What follows is a table of 17 crystals that contain germanium, each given with its mean nearest-neighbour distance, Poisson's ratio and shear modulus. None of these figures was measured: they come from calculations with MACE-MPA-0, carried out in MACE 0.3.16.

| crystal | structure | mean nearest-neighbour distance (Å) | Poisson's ratio | shear modulus (GPa) |
|---|---|---|---|---|
| GeSnBi4Te8 | C2/m | 3.04 | 0.395 | 8.4 |
| GeSnBiSb3Te8 | Pm | 3.00 | 0.376 | 10.0 |
| Y4Pt4GeSn3 | P-43m | 2.85 | 0.362 | 18.9 |
| GeSnTeS | R3m | 2.80 | 0.316 | 14.6 |
| Zr2Pt2SiGe3 | Pmm2 | 2.65 | 0.319 | 53.5 |
| CdRe3Ge2 | P6/mmm | 2.63 | 0.336 | 55.6 |
| CdCu2GeTe4 | P1 | 2.63 | 0.364 | 11.5 |
| NdMn6Si5Ge | P6mm | 2.49 | 0.236 | 74.6 |
| CoPd2PtGe4 | Pm | 2.45 | 0.335 | 49.9 |
| CaCu2GeSe2S2 | C2 | 2.37 | 0.392 | 10.9 |
| NiPdSiGe | Pmc2_1 | 2.37 | 0.308 | 57.8 |
| GeSnPb3C3 | Pmm2 | 2.33 | 0.309 | 34.6 |
| Si2Ge2SnC | P3m1 | 2.20 | 0.317 | 34.4 |
| Zr2GeSnO8 | I-42m | 1.97 | 0.353 | 66.7 |
| Mg2TiGeO6 | R3 | 1.92 | 0.278 | 82.3 |
| Mg3ZnGe4O12 | C2 | 1.82 | 0.275 | 61.1 |
| Na2Ga2Si3GeO12 | P1 | 1.76 | 0.266 | 59.0 |

Crystals with a higher Poisson's ratio tend, on the whole, to have a lower shear modulus. The tendency does not hold everywhere. For Zr2GeSnO8, the Poisson's ratio is 0.353, above the 0.309 of GeSnPb3C3, but the shear modulus of Zr2GeSnO8, 66.7 GPa, is higher than that of GeSnPb3C3, 34.6 GPa.